## Minimum direct gap and volume per atom across crystals of three elements

The table below lists minimum direct gap and volume per atom for 10 crystals of three elements. All values were calculated with BEEF-vdW in VASP 6.6.1.

```
crystal                    minimum direct gap (eV)  volume per atom (Å³)
Ca2SiO4 (I4/mmm)                              5.26                  11.0
Sc2Ge2O7 (C2/m)                               4.32                  13.0
LuGaO3 (cubic perovskite)                     3.89                  11.3
BaSrO4 (Cmmm)                                 3.01                  16.2
KTaO3 (cubic perovskite)                      2.82                  13.2
Ge2N2O (Cmc2_1)                               2.76                  14.2
ZnCd5S6 (P3m1)                                1.14                  25.6
Al5Sb2As3 (Imm2)                              0.97                  26.3
Al3InSb4 (Amm2)                               0.63                  32.1
ZnCd5Se6 (P3m1)                               0.50                  29.5
```

Volume per atom and minimum direct gap mostly move in opposite directions. Where the volume per atom is larger, the minimum direct gap is usually smaller. Sc2Ge2O7 is one case that doesn't fit. Its volume per atom of 13.0 Å³ is larger than the 11.3 Å³ of LuGaO3. Its minimum direct gap of 4.32 eV is larger than the 3.89 eV of LuGaO3.